The work function, net spin moment per atom and density of states near the Fermi level of 9 films with (001) faces that contain iron are given in the table below. None of these values is measured: each was calculated with PBEsol in GPAW. The geometries come from an earlier relaxation with PBE.

```
crystal           crystal structure                     film  work function (eV)  net moment per atom (μB)  DOS within 0.2 eV of the Fermi level (states/eV per atom)
Fe2NiO3(001)                      –  13 Å, Fe at the surface                3.98                      1.65                                                      0.729
Fe(001)                         bcc                   14.2 Å                3.99                      2.40                                                      1.127
Fe3Co2(001)                       –   9 Å, Co at the surface                4.09                      2.22                                                      1.462
Fe3Cu2(001)                       –   9 Å, Cu at the surface                4.29                      1.50                                                      0.813
Ta2Fe(001)                        –  10 Å, Fe at the surface                4.34                      0.56                                                      1.598
Ga2FeCo3As2(001)                  –   9 Å, Fe at the surface                4.38                      0.35                                                      0.918
FeB(001)                       Pnma                    4.0 Å                4.69                      0.99                                                      0.411
Ti2FeS4(001)                   C2/m                   10.5 Å                4.69                      0.39                                                      0.789
FeNiCuO3(001)                     –  13 Å, Cu at the surface                4.72                      1.05                                                      0.538
```

Crystals whose net spin moment per atom is larger mostly turn out to have a smaller work function. FeNiCuO3(001) goes against this. Its net spin moment per atom is larger than that of Ga2FeCo3As2(001) (1.05 μB against 0.35 μB), yet its work function is larger (4.72 eV against 4.38 eV). The net spin moment per atom is largest for Fe(001), at 2.40 μB, and smallest for Ga2FeCo3As2(001), at 0.35 μB.